We calculated the band gap and electronic permittivity of 6 crystals of three elements with LDA, using Quantum ESPRESSO, and collected the results in this table. These calculations start from structures that were relaxed with PBEsol beforehand. The mean atomic mass column comes straight from the chemical formula, not from the calculations. Band gaps from LDA tend to be smaller than those found by measurement.

```
crystal         structure  mean atomic mass (u)  band gap (eV)  electronic relative permittivity
Rb2SiF6             Fm-3m                  34.8          7.029                              1.97
SrMg2N2              P4mm                  32.8          1.173                              5.68
K2PdF4             P4/mmm                  37.2          1.330                              2.34
Al2AsP                R3m                  40.0          1.263                              9.02
BaTiO3   cubic perovskite                  46.6          1.749                              6.81
Cs2SiF6             Fm-3m                  45.3          7.019                              2.07
```

The band gap ranges from 1.173 eV for SrMg2N2 up to 7.029 eV for Rb2SiF6. In most cases, the crystals with a higher electronic permittivity show a smaller band gap. Al2AsP and SrMg2N2 go against the trend. With 9.02 against 5.68, Al2AsP has the higher electronic permittivity, yet its band gap of 1.263 eV is larger than the 1.173 eV of SrMg2N2. The mean band gap is 5.126 eV across the 3 crystals that contain fluorine, compared with 1.395 eV across the others.